Here are calculated formation energy, maximum zone-centre phonon frequency without LO shift, minimum optical phonon frequency and density for 14 crystals that contain tungsten. The calculations were done with PBEsol in VASP.

| crystal | formation energy (eV/atom) | max. phonon at Γ, no LO shift (cm⁻¹) | min. optical phonon at Γ (cm⁻¹) | density (g/cm³) |
|---|---|---|---|---|
| NiW3 (Fm-3m) | 0.263 | 193 | 114.0 | 17.389 |
| W2Mo (Fmmm) | 0.000 | 232 | 121.5 | 16.441 |
| ReW3 (P4_2/mmc) | 0.130 | 251 | 86.7 | 19.575 |
| Nb5Co4W (P4/mmm) | -0.032 | 257 | 34.6 | 10.263 |
| WMo (Cmme) | 0.003 | 257 | 104.4 | 14.946 |
| TiTaW2 (Pmmm) | -0.023 | 285 | 127.4 | 15.410 |
| WAs2 (C2/m) | -0.118 | 298 | 117.6 | 11.037 |
| AlCoIrW (P4mm) | -0.457 | 358 | 132.3 | 14.700 |
| RuWN (R3m) | -0.014 | 540 | 146.8 | 14.440 |
| Ta3W3N4 (P4mm) | -0.802 | 609 | 74.3 | 16.613 |
| NbWO4 (Cmmm) | -2.290 | 706 | 127.5 | 8.321 |
| SrMnWO6 (P312) | -2.372 | 795 | 75.2 | 5.897 |
| Li2WO4 (spinel) | -2.270 | 925 | 95.2 | 5.789 |
| IrWO5 (Amm2) | -1.447 | 952 | 74.8 | 8.290 |

Of all entries, IrWO5 has the highest maximum zone-centre phonon frequency without LO shift, at 952 cm⁻¹, and NiW3 has the lowest, at 193 cm⁻¹. I see a general tendency for a higher formation energy to go with a lower maximum zone-centre phonon frequency without LO shift.

RuWN does not fit the trend. Compared with Nb5Co4W, its formation energy is higher (-0.014 eV/atom against -0.032 eV/atom), while its maximum zone-centre phonon frequency without LO shift is higher (540 cm⁻¹ against 257 cm⁻¹). Mean maximum zone-centre phonon frequency without LO shift: 844 cm⁻¹ for the 4 crystals that contain oxygen, 328 cm⁻¹ for all others.